### Point defects in crystals that contain tantalum: change in volume per atom and distance to the site's neighbours

The table lists change in volume per atom and distance to the site's neighbours for 7 point defects in crystals that contain tantalum. All values were calculated with PBEsol in VASP.

| crystal | crystal structure | defect | change in volume (%) | mean distance to neighbours (Å) |
|---|---|---|---|---|
| TaPbS2 | P6_3/mmc | Sb-doped, cell of 32 atoms | -0.599 | 2.84 |
| Ta3WC2 | P3m1 | Ti-doped, cell of 24 atoms | -0.550 | 2.13 |
| TaNbC2 | P-3m1 | 6.25% O | -0.211 | 2.19 |
| Ta3Nb5N8 | P3m1 | 4.17% C | 0.179 | 2.22 |
| Ta5NbN6 | P-62m | 16.7% C | 0.990 | 2.14 |
| Ta2Nb4AsP5 | Imm2 | 25% Zr | 2.679 | 2.61 |
| BaTaO3 | R-3m | 25% La, −2% biaxial strain in the (111) plane | 6.924 | 2.26 |

The change in volume per atom and the distance to the site's neighbours vary independently of each other in this set, as far as can be seen. The largest distance to the site's neighbours is found for Sb-doped TaPbS2 (2.84 Å), the smallest for Ti-doped Ta3WC2 (2.13 Å).